# Mean nearest-neighbour distance and surface energy of films with (100) faces

For 9 films with (100) faces, the mean nearest-neighbour distance and surface energy were calculated with SevenNet-l3i5, using SevenNet, and the results are collected in the following table.

```
crystal          crystal structure    film  mean nearest-neighbour distance (Å)  surface energy (J/m²)
MgAg2GeTe4(100)              I-42m  12.7 Å                                2.697                  0.284
TiSi(100)                     Cmmm   5.4 Å                                2.678                  1.381
ThCo2Sn2(100)               P4/nmm   6.6 Å                                2.584                  1.129
HfTiN(100)                  Pmn2_1   4.7 Å                                2.032                  1.647
AlGa2P3(100)                 I-4m2   5.8 Å                                2.354                  0.825
MgSiO3(100)                   C2/m   6.2 Å                                1.726                  0.124
GdAl3Cu(100)                  I4mm   4.1 Å                                2.608                  1.243
HfTiSi3Ge(100)                  C2   6.4 Å                                2.616                  1.493
TiGa3(100)                  I4/mmm   5.7 Å                                2.715                  1.220
```

The surface energy is highest for HfTiN(100), at 1.647 J/m², and lowest for MgSiO3(100), at 0.124 J/m². Sorting the crystals by surface energy gives no recognizable order in the mean nearest-neighbour distance.